Here we compare 10 crystals that contain sulfur in terms of their minimum direct gaps. The values were computed with PBE, using PySCF. The crystal structures had been relaxed beforehand with PBE+D3(BJ). The mean atomic mass is not a result of the calculations. It follows directly from the chemical formula.

| crystal | structure | minimum direct gap (eV) | mean atomic mass (u) |
|---|---|---|---|
| CdS | rock salt | 1.884 | 72 |
| HfS2 | CdI2 type | 1.879 | 81 |
| MoSeS | R3m | 1.665 | 69 |
| WMoSe2S2 | P3m1 | 1.454 | 84 |
| WMoS4 | Pmma | 1.448 | 68 |
| Cu2WSe2S2 | Fmm2 | 1.381 | 76 |
| HfSn3SeS7 | P3m1 | 1.134 | 70 |
| PtSnS4 | P2/m | 1.040 | 74 |
| SnSeS | P6_3mc | 0.927 | 77 |
| ZrHfSn3Se5S5 | P3m1 | 0.841 | 79 |

The mean atomic mass does not follow the minimum direct gap in any recognisable way across this set. Of the crystals in the table, CdS has the largest minimum direct gap, at 1.884 eV, and ZrHfSn3Se5S5 the smallest, at 0.841 eV.